## Crystals of space group R-3c and their volume per atom and transverse speed of sound

For 9 crystals of space group R-3c, we compute the volume per atom and transverse speed of sound with MACE-MPA-0+D3(BJ), using MACE, and collect the results in the table below.

| crystal | volume per atom (Å³) | transverse speed of sound (km/s) |
|---|---|---|
| LaAlO3 | 10.943 | 4.0 |
| NaPO3 | 8.172 | 5.1 |
| TaCuO3 | 11.184 | 2.8 |
| MgGeO3 | 11.021 | 3.8 |
| Rb3AuO2 | 24.972 | 1.3 |
| ZnSe3C | 20.384 | 1.7 |
| MgSiO3 | 10.591 | 4.3 |
| Y2O3 | 14.670 | 3.4 |
| ZnCS3 | 16.889 | 2.6 |

As a rule, the table shows a lower transverse speed of sound for crystals whose volume per atom is larger. The trend breaks for Y2O3 and TaCuO3. Although the volume per atom of Y2O3 is larger (14.670 Å³, compared with 11.184 Å³ for TaCuO3), the transverse speed of sound of Y2O3 is higher (3.4 km/s, compared with 2.8 km/s). The transverse speed of sound ranges from 1.3 km/s for Rb3AuO2 up to 5.1 km/s for NaPO3.